Calculated elastic constant C12 and maximum zone-centre phonon frequency without LO shift of crystals of space group P31m

For 10 crystals of space group P31m I calculated the elastic constant C12 and maximum zone-centre phonon frequency without LO shift with PBE, running the calculations in the unnamed code. The table lists the results.

```
crystal        C12 (GPa)  max. phonon at Γ, no LO shift (cm⁻¹)
Al5GaN6              124                                   706
ScAl2In3N6           110                                   664
GaB5P6                63                                   782
Al6As3P2N             56                                   573
Al5GaP6               55                                   427
GaIn5P6               43                                   332
Zn6Te2SeS3            39                                   284
Mg3Zn3TeSe3S2         39                                   350
Zn3Cd3TeSe3S2         38                                   277
Mg6Te2SeS3            35                                   331
```

Crystals with a higher maximum zone-centre phonon frequency without LO shift mostly have a higher elastic constant C12 as well. GaB5P6 has a higher maximum zone-centre phonon frequency without LO shift than Al5GaN6 (782 cm⁻¹ against 706 cm⁻¹), yet its elastic constant C12 is lower (63 GPa against 124 GPa).